Results: mean nearest-neighbour distance, density and formation energy for crystals that contain platinum

For 11 crystals that contain platinum I calculated the mean nearest-neighbour distance, density and formation energy with PET-MAD-S 1.6, using UPET 0.3.1. The results are in the table.

| crystal | structure | mean nearest-neighbour distance (Å) | density (g/cm³) | formation energy (eV/atom) |
|---|---|---|---|---|
| AlAuPt2F12 | P-1 | 1.892 | 6.78 | -1.95 |
| TiAl2Pt | P3m1 | 2.675 | 7.89 | -0.44 |
| BaPtSi | P2_13 | 2.646 | 8.01 | -1.09 |
| ZrPtGe2 | Pmn2_1 | 2.577 | 9.96 | -0.60 |
| YPt2Si2 | P4/nmm | 2.566 | 10.37 | -1.16 |
| LaInPt | P-62m | 2.951 | 10.40 | -1.11 |
| Zn2InCd3Pt2 | I4mm | 2.798 | 11.46 | -0.20 |
| Pt2SiSn | Pmc2_1 | 2.442 | 12.52 | -0.54 |
| Cu3Pt | C2/m | 2.559 | 12.74 | -0.12 |
| Pt4GeSn | P-6m2 | 2.648 | 16.61 | -0.29 |
| VPtIrRe | Pmm2 | 2.681 | 18.34 | -0.41 |

Sorting by density roughly sorts by formation energy too, since higher densities tend to come with higher formation energies. An exception is LaInPt: its density is higher than that of TiAl2Pt (10.40 g/cm³ against 7.89 g/cm³), yet its formation energy is lower (-1.11 eV/atom against -0.44 eV/atom). Likewise, YPt2Si2 does not follow the trend when set against BaPtSi: with 10.37 g/cm³ its density is higher than the 8.01 g/cm³ of BaPtSi, and still its formation energy is lower (-1.16 eV/atom vs. -1.09 eV/atom). Of all entries, VPtIrRe comes out with the highest density (18.34 g/cm³). The lowest density is that of AlAuPt2F12, at 6.78 g/cm³.